## Crystals of three elements: mean nearest-neighbour distance, net spin moment per atom and density

Using r2SCAN as implemented in the unnamed plane-wave code, the mean nearest-neighbour distance, net spin moment per atom and density were calculated for 6 crystals of three elements. The results are shown below. Keep in mind that the mean atomic mass needs no calculation of this kind, since the formula alone fixes it.

```
crystal,mean nearest-neighbour distance (Å),net moment per atom (μB),mean atomic mass (u),density (g/cm³)
Fe2Co3Ge (P-3m1),2.453,1.81,60.19,8.643
V2CoO4 (spinel),1.974,1.00,32.12,5.064
CaCo2O6 (P-31m),1.878,0.44,28.22,4.189
MgVO3 (Cmcm),1.823,0.20,24.65,2.953
Ni2Cu2N (P4/mmm),2.020,0.14,51.70,8.144
Lu2Co3Si5 (Ibam),2.360,0.05,66.72,7.843
```

In this set, no crystal has a mean nearest-neighbour distance above that of Fe2Co3Ge (2.453 Å), and none has one below that of MgVO3 (1.823 Å). As a rule, the mean atomic mass and the mean nearest-neighbour distance rise together here, although the rule need not hold for every pair. A case that runs against it is Lu2Co3Si5, whose mean atomic mass of 66.72 u exceeds the 60.19 u of Fe2Co3Ge, while its mean nearest-neighbour distance of 2.360 Å is smaller than the value for Fe2Co3Ge, 2.453 Å.